# Mean nearest-neighbour distance and formation energy in crystals that contain boron

The table below lists the mean nearest-neighbour distance and formation energy of 17 crystals that contain boron, all of which I calculated with rev-vdW-DF2 in Quantum ESPRESSO.

| crystal | structure | mean nearest-neighbour distance (Å) | formation energy (eV/atom) |
|---|---|---|---|
| BN | R3m | 1.45 | -1.353 |
| ScB7N8 | Amm2 | 1.48 | -1.022 |
| B6PN5 | P-62m | 1.50 | -0.883 |
| AlBN2 | C2/m | 1.54 | -0.915 |
| B2SbN3 | R-3c | 1.60 | -0.225 |
| B4P3N | Imm2 | 1.64 | -0.173 |
| AlBN2 | P-6m2 | 1.66 | -0.523 |
| BSbN2 | P-62m | 1.68 | 0.364 |
| Ga5BN6 | P-62m | 1.72 | -0.297 |
| SnB4C2 | R3m | 1.76 | 0.776 |
| InBN2 | P-3m1 | 1.84 | 0.239 |
| BP | P-6m2 | 1.85 | -0.015 |
| Al3B5P8 | Pmm2 | 1.94 | 0.135 |
| AlB5As6 | Amm2 | 1.99 | 0.470 |
| AlB2As3 | Fmm2 | 2.02 | 0.432 |
| Al2B2SbN3 | P-6m2 | 2.17 | 1.958 |
| NbBSe | R-3m | 2.30 | -0.867 |

Where one crystal has a larger mean nearest-neighbour distance than another, its formation energy is usually higher too. Compare NbBSe and BSbN2. Although the mean nearest-neighbour distance of NbBSe (2.30 Å) is larger than that of BSbN2 (1.68 Å), the formation energy of NbBSe (-0.867 eV/atom) is lower than that of BSbN2 (0.364 eV/atom). No crystal here exceeds the formation energy of Al2B2SbN3, which is 1.958 eV/atom, and none falls below that of BN, which is -1.353 eV/atom. I compared the 3 crystals that contain antimony with the remainder. Their mean formation energy is 0.699 eV/atom, that of the others -0.285 eV/atom.